The table below lists the lattice parameter c, band gap and density of 10 crystals of space group Cc that contain sulfur, and every value in it was calculated with PBEsol in the unnamed code.

```
crystal    c (Å)  band gap (eV)  density (g/cm³)
GaCdCuS3  6.6871            0.3              4.7
Cd3Se2S   7.3373            0.6              5.4
In2TeS2   7.1173            0.9              4.9
In2SeS2   7.4104            1.4              4.7
In2S3     7.3496            1.5              4.3
GaInTeS2  7.1153            1.6              4.4
Ga2S3     7.0041            1.8              3.7
MgZnSeS   6.8567            2.2              3.7
Mg2CdS3   6.9975            2.4              3.1
NaH3SO5   7.9586            5.6              2.1
```

Of all the crystals listed, Cd3Se2S has the highest density (5.4 g/cm³) and NaH3SO5 the lowest (2.1 g/cm³). The band gap and the density generally move in opposite directions here: where the band gap is larger, the density is usually lower. An exception can be found in In2TeS2 and GaCdCuS3. With 0.9 eV, In2TeS2 has a larger band gap than GaCdCuS3 with 0.3 eV, yet its density (4.9 g/cm³) is higher than the density of GaCdCuS3 (4.7 g/cm³).